For 11 single layers the net spin moment per atom and band gap were computed with HSE06, using VASP, and the results are listed below. The atomic positions and cell shapes were taken from a prior rev-vdW-DF2 relaxation.

\begin{tabular}{lrr}
\hline
crystal & net moment per atom (μB) & band gap (eV) \\
\hline
HfVSe4 & 0.21 & 0.0 \\
CoI2 & 0.33 & 0.0 \\
NbCrTe4 & 0.48 & 0.0 \\
NbCrSe4 & 0.48 & 0.0 \\
CrGaS2Br2 & 0.50 & 1.6 \\
CrPSe4 & 0.50 & 1.2 \\
CrPCl & 0.67 & 1.8 \\
CrCl3 & 0.75 & 4.0 \\
CrTe2 & 0.98 & 0.0 \\
CrSBr & 1.00 & 1.9 \\
MnH2O2 & 1.00 & 1.9 \\
\hline
\end{tabular}

If you take only the 3 crystals that contain selenium, their mean net spin moment per atom is 0.40 μB. For the others it is 0.71 μB. Crystals with a larger band gap tend to have a larger net spin moment per atom as well, though this is a tendency rather than a strict rule. CrGaS2Br2 goes against this. Its band gap is larger than that of CrTe2 (1.6 eV against 0.0 eV), yet its net spin moment per atom is smaller (0.50 μB against 0.98 μB).